**Crystals of the CsCl type: calculated lattice parameter a, Young's modulus, bulk modulus and density**

Calculations with EAM in LAMMPS 22 Jul 2025 provided the lattice parameter a, Young's modulus, bulk modulus and density of 9 crystals of the CsCl type, which are listed in the table below.

\begin{tabular}{lrrrr}
\hline
crystal & a (Å) & Young's modulus (GPa) & bulk modulus (GPa) & density (g/cm³) \\
\hline
TiNi & 3.047 & 116.0 & 129.61 & 6.252 \\
TiCu & 3.086 & 96.1 & 114.89 & 6.297 \\
WMo & 3.168 & 356.9 & 295.42 & 14.611 \\
AgMo & 3.203 & 210.7 & 218.39 & 10.301 \\
TaW & 3.225 & 271.1 & 242.88 & 18.058 \\
TiPd & 3.225 & 83.5 & 150.37 & 7.641 \\
FeW & 3.001 & 292.6 & 276.27 & 14.719 \\
AlNi & 2.832 & 177.9 & 161.54 & 6.264 \\
CoMo & 3.015 & 202.8 & 185.94 & 9.385 \\
\hline
\end{tabular}

The table shows a tendency for the bulk modulus to be higher in crystals whose Young's modulus is higher. TiNi and TiPd run against this tendency. TiNi has the higher Young's modulus of the two (116.0 GPa and 83.5 GPa), while its bulk modulus is lower (129.61 GPa and 150.37 GPa).